Calculations with PBEsol in Quantum ESPRESSO provided the mean nearest-neighbour distance, density and density of states near the Fermi level of the 6 crystals of space group F-43m that contain cadmium collected in the following table. The mean atomic mass given in the table is not a result of the calculations. It follows directly from the chemical formula.

```
crystal   mean atomic mass (u)  mean nearest-neighbour distance (Å)  density (g/cm³)  DOS within 0.2 eV of the Fermi level (states/eV per atom)
CdPtRhBi                154.84                                 2.87           14.178                                                        0.9
SrLaCd4                 112.69                                 3.17            7.292                                                        0.5
ScAlCdAu                 95.33                                 2.87            8.701                                                        0.3
LiCd2Ge                  76.10                                 2.91            6.693                                                        0.4
ScAlCdAg                 73.05                                 2.87            6.646                                                        0.4
ScAlCdCu                 61.97                                 2.79            6.152                                                        0.4
```

- Crystals with a higher mean atomic mass generally have a higher density as well, although the relation is not strict.
- SrLaCd4 and ScAlCdAu do not follow the tendency. The mean atomic mass is 112.69 u for SrLaCd4 and 95.33 u for ScAlCdAu, so higher for SrLaCd4, while the density of SrLaCd4 (7.292 g/cm³) is lower than that of ScAlCdAu (8.701 g/cm³).
- Although the atoms of SrLaCd4 are heavier, it is the less dense of the two, because they occupy more space: a volume per atom of 25.66 Å³ against 18.19 Å³ for ScAlCdAu. Since density equals the mean atomic mass divided by the volume per atom, this larger volume accounts for the result.
- For the crystals ScAlCdCu 6.152 g/cm³, ScAlCdAg 6.646 g/cm³, ScAlCdAu 8.701 g/cm³, related by substitution of one element down a group of the periodic table, each step brings an increase in the density.